Calculated values of change in volume per atom, maximum gap near the Fermi level and distance to the site's neighbours follow for 10 point defects in crystals that contain gallium. Method: PBEsol. Program: Quantum ESPRESSO.

```
crystal	crystal structure	defect	change in volume (%)	max. gap near the Fermi level (eV)	mean distance to neighbours (Å)
ScAl2Ga3N6	Cm	16.7% C	1.957	1.6	2.0539
Y2AlGaN4	P2/m	Ti-doped, cell of 32 atoms	-0.485	0.4	2.1514
GaN	wurtzite	S-doped, −0.75% biaxial strain in the (0001) plane, cell of 36 atoms	2.373	1.7	2.2551
InGaZnO4	R3m	Sr-doped, cell of 28 atoms	2.770	1.4	2.4149
GaSb	zinc blende	25% Ge	-5.402	0.2	2.4627
Ga2InAsP2	P3m1	S-doped, cell of 24 atoms	1.151	0.3	2.4983
GaIn2P3	P3m1	Cd-doped, +0.5% biaxial strain in the (0001) plane, cell of 24 atoms	0.195	0.4	2.5196
GaP	zinc blende	Se-doped, cell of 32 atoms	1.029	1.3	2.5212
Ga2PbO4	Ama2	12.5% Br	15.957	3.1	2.5741
AlGaInP3	Imm2	Sb-doped, cell of 30 atoms	2.227	1.3	2.6562
```

The maximum gap near the Fermi level ranges from 0.2 eV for GaSb with 25% Ge to 3.1 eV for Ga2PbO4 with 12.5% Br. Crystals with a larger change in volume per atom mostly have a larger maximum gap near the Fermi level as well. An exception: S-doped Ga2InAsP2 has a larger change in volume per atom than Ti-doped Y2AlGaN4 (1.151 %, -0.485 %), but a smaller maximum gap near the Fermi level (0.3 eV, 0.4 eV).